## Crystals that contain hafnium and their calculated effective electron mass, volume per atom and formation energy

Let's start with the table. It holds the effective electron mass, volume per atom and formation energy of 7 crystals that contain hafnium, all computed with PBEsol in the unnamed code.

```
crystal,structure,electron mass (mₑ),volume per atom (Å³),formation energy (eV/atom)
HfSi3Ge2N8,Cc,0.4,12.1,-0.861
Ca2Hf2S3O3,Fmm2,0.4,17.4,-2.558
BaHfAl2O6,R32,0.5,10.7,-2.965
Hf3SnO8,Cmmm,0.7,10.8,-2.986
Zr3HfO8,R-3m,0.8,10.8,-3.481
HfTi3O8,R-3m,0.9,9.5,-3.019
Hf3TiO8,Cmmm,1.3,10.3,-3.317
```

BaHfAl2O6 and HfTi3O8 have nearly the same formation energy, -2.965 eV/atom and -3.019 eV/atom, but their effective electron mass differs clearly: 0.5 mₑ against 0.9 mₑ. The formation energy and the effective electron mass mostly pull in opposite directions here. Where the formation energy is higher, the effective electron mass is usually smaller. Not every pair fits. For HfTi3O8 the formation energy is -3.019 eV/atom and for Zr3HfO8 it is -3.481 eV/atom, so HfTi3O8 is ahead there. Its effective electron mass, however, is larger: 0.9 mₑ for HfTi3O8, 0.8 mₑ for Zr3HfO8.